Computed maximum zone-centre phonon frequency without LO shift, density and Young's modulus across crystals of space group Cm

We calculate maximum zone-centre phonon frequency without LO shift, density and Young's modulus for 13 crystals of space group Cm with PET-OMAD-S, using UPET 0.3.1, and list them below. The atomic mass column needs no calculation. Each value derives from the formula.

```
crystal      max. phonon at Γ, no LO shift (cm⁻¹)  mean atomic mass (u)  density (g/cm³)  Young's modulus (GPa)
In2Sb2Te5Se                                 166.4                119.01             6.67                   43.1
Al2GaIn2Sb5                                 306.7                 96.21             5.15                   60.2
TaNbWP3                                     409.4                 91.77            10.15                  288.3
TaVWP3                                      444.1                 84.78             9.88                  308.8
VW3CN3                                      801.6                 82.06            12.48                  310.6
AlGa7As5P3                                  405.8                 61.41             4.69                   99.3
TaNb2Al7Cu                                  367.7                 56.29             5.99                  189.8
AlGa4As2P3                                  423.3                 54.86             4.31                  104.7
Al5SbAs3P                                   413.6                 51.24             3.63                   89.5
Y2ScInN4                                    584.6                 49.20             6.23                  246.1
GaB4As5                                     666.2                 48.76             5.36                  203.9
YAl2InN4                                    720.3                 39.21             4.84                  108.1
InB2N3                                     1221.3                 29.74             4.64                  169.2
```

At the top in maximum zone-centre phonon frequency without LO shift stands InB2N3 with 1221.3 cm⁻¹, at the bottom In2Sb2Te5Se with 166.4 cm⁻¹. Crystals with a higher mean atomic mass tend to have a lower maximum zone-centre phonon frequency without LO shift. Not every pair follows the rule. The mean atomic mass of VW3CN3 is higher than that of Al5SbAs3P, 82.06 u against 51.24 u, yet its maximum zone-centre phonon frequency without LO shift, 801.6 cm⁻¹, is higher than that of Al5SbAs3P, 413.6 cm⁻¹. Splitting the table gives a mean maximum zone-centre phonon frequency without LO shift of 832.0 cm⁻¹ for the 4 crystals that contain nitrogen and 400.4 cm⁻¹ for the rest. Calculations like these leave open whether each crystal can actually be made. Some are purely hypothetical.